For 8 films with (11-20) faces, ionisation energy, band gap and electron affinity were calculated with PW91 in SIESTA and are tabulated below. All crystal structures had been relaxed with PBE prior to these calculations.

```
crystal	crystal structure	film	ionisation energy (eV)	band gap (eV)	electron affinity (eV)
GaInN2(11-20)	R3m	8.5 Å	5.13	0.6	4.517
Cd5Te2Se2S(11-20)	R3m	8.9 Å	5.61	1.5	4.161
InBPN(11-20)	P3m1	8.4 Å	4.81	0.5	4.294
BaCuP(11-20)	P6_3/mmc	4.2 Å	2.44	1.0	1.435
AlBN2(11-20)	P3m1	4.3 Å	4.96	1.8	3.141
NaHClF(11-20)	R3m	8.1 Å	7.11	5.1	2.017
Li2TaSbO6(11-20)	R-3	10.4 Å	7.09	2.1	4.962
Al2PN(11-20)	P3m1	12.2 Å	4.81	0.8	4.039
```

The ionisation energy is highest for NaHClF(11-20), at 7.11 eV, and lowest for BaCuP(11-20), at 2.44 eV. Crystals with a larger band gap mostly have a higher ionisation energy as well. Counter to this, the ionisation energy of BaCuP(11-20) (2.44 eV) is lower than that of GaInN2(11-20) (5.13 eV), although BaCuP(11-20) has the larger band gap (1.0 eV against 0.6 eV). The 3 crystals that contain phosphorus have a mean ionisation energy of 4.02 eV, against 5.98 eV for the rest.